Given below: lattice parameter c and formation energy of 9 crystals of space group P31m. All values were calculated with AM05, using SIESTA.

```
crystal         c (Å)  formation energy (eV/atom)
ScAl2In3N6     5.4516                      -0.767
Zn3Hg3TeSe2S3  6.6459                      -0.466
Mg3Zn3TeSe5    6.7786                      -0.836
Zn6Te3Se2S     6.8010                      -0.409
Cd3Hg3TeSe2S3  6.9236                      -0.423
Zn5CdTe6       7.1776                      -0.281
Mg3Zn3Te5Se    7.2104                      -0.558
ZnCd5Te6       7.4722                      -0.332
Hg3Pb3TeSe2S3  8.1620                      -0.314
```

Of all entries, Zn5CdTe6 has the highest formation energy and Mg3Zn3TeSe5 the lowest: -0.281 eV/atom and -0.836 eV/atom. In most cases, the crystal with the higher formation energy also has the larger lattice parameter c. Zn6Te3Se2S and Mg3Zn3Te5Se go against this. Zn6Te3Se2S has the higher formation energy (-0.409 eV/atom against -0.558 eV/atom), yet its lattice parameter c is smaller: 6.8010 Å against 7.2104 Å. Average formation energy of the 3 crystals that contain cadmium: -0.345 eV/atom. Of the others: -0.558 eV/atom.